PBE0 calculations in VASP gave the minimum direct gaps listed here for 8 crystals that contain titanium. The geometries come from an earlier relaxation with PBEsol. No calculation is needed for the mean atomic mass: the formula gives it.

| crystal | mean atomic mass (u) | minimum direct gap (eV) |
|---|---|---|
| ZrTiO4 (I-4m2) | 33.8 | 4.738 |
| CaTi2PbO6 (I-42m) | 43.9 | 3.968 |
| ZrTiPb2O6 (I4mm) | 64.9 | 4.463 |
| Ti2SiGeN4O2 (P1) | 28.4 | 4.583 |
| CaTiSiO5 (C2/c) | 24.5 | 5.519 |
| BaSrTi2O6 (Cm) | 41.7 | 4.551 |
| Zr2TiSiO8 (Cmm2) | 32.2 | 4.523 |
| TiSe2O6 (P2_1/c) | 33.5 | 4.700 |

The mean atomic mass mostly falls as the minimum direct gap rises: a larger minimum direct gap tends to come with a lower mean atomic mass. Compare ZrTiO4 and Ti2SiGeN4O2: the minimum direct gap is 4.738 eV against 4.583 eV, so larger for ZrTiO4, but the mean atomic mass of ZrTiO4, 33.8 u, is higher than the 28.4 u of Ti2SiGeN4O2. Of all entries, CaTiSiO5 has the largest minimum direct gap, at 5.519 eV, while CaTi2PbO6 has the smallest, at 3.968 eV. With minimum direct gap 4.463 eV for ZrTiPb2O6 and 4.523 eV for Zr2TiSiO8, the two are close, yet their mean atomic masses differ clearly: 64.9 u against 32.2 u.